### Table of electron affinity, ionisation energy and minimum direct gap for films with (11-20) faces

This table covers 13 films with (11-20) faces. For each of them it gives the electron affinity, ionisation energy and minimum direct gap. The values come from LDA calculations run in CP2K. Structures were not relaxed in this step. They had been relaxed beforehand with PBEsol.

| crystal | crystal structure | film | electron affinity (eV) | ionisation energy (eV) | minimum direct gap (eV) |
|---|---|---|---|---|---|
| SiGe6C(11-20) | P3m1 | 3.8 Å | 4.146 | 4.617 | 0.5 |
| GaInP2(11-20) | R3m | 6.0 Å | 5.044 | 5.470 | 0.6 |
| Hg5Ge3Pb2S5(11-20) | – | 9 Å, Pb at the surface | 3.903 | 4.415 | 0.9 |
| AlIn2P2N(11-20) | P3m1 | 7.7 Å | 4.674 | 5.557 | 0.9 |
| MgCd2AsP(11-20) | P3m1 | 4.2 Å | 4.176 | 5.092 | 0.9 |
| SnPb2Se3(11-20) | P-3m1 | 4.3 Å | 3.712 | 4.860 | 1.3 |
| AlGa3As2P2(11-20) | R3m | 7.9 Å | 4.292 | 5.342 | 1.5 |
| SiGe3Sn2(11-20) | P3m1 | 6.3 Å, H-capped | 3.347 | 4.562 | 1.5 |
| CdTe(11-20) | wurtzite | 9.2 Å | 3.848 | 5.548 | 1.7 |
| Al2Ga2InAs5(11-20) | R3m | 4.1 Å | 3.766 | 5.422 | 1.9 |
| MgTe(11-20) | wurtzite | 6.8 Å | 3.493 | 6.066 | 2.6 |
| Zn2SeS(11-20) | R3m | 3.9 Å | 3.298 | 5.972 | 2.7 |
| YScO3(11-20) | R3c | 11.1 Å | 2.653 | 6.259 | 3.6 |

- No crystal in the table exceeds the minimum direct gap of YScO3(11-20), which is 3.6 eV. None falls below that of SiGe6C(11-20), which is 0.5 eV.
- The table shows a tendency. A larger electron affinity usually comes with a smaller minimum direct gap.
- Compare AlIn2P2N(11-20) with SiGe6C(11-20). AlIn2P2N(11-20) has the larger electron affinity of the two, 4.674 eV against 4.146 eV. Its minimum direct gap is still larger, 0.9 eV against 0.5 eV. This pair is an exception.
- A further counterexample is AlGa3As2P2(11-20) compared with Hg5Ge3Pb2S5(11-20). The electron affinity of AlGa3As2P2(11-20) is 4.292 eV. The electron affinity of Hg5Ge3Pb2S5(11-20) is 3.903 eV. Even so, the minimum direct gap of AlGa3As2P2(11-20) is larger: 1.5 eV for AlGa3As2P2(11-20) against 0.9 eV for Hg5Ge3Pb2S5(11-20).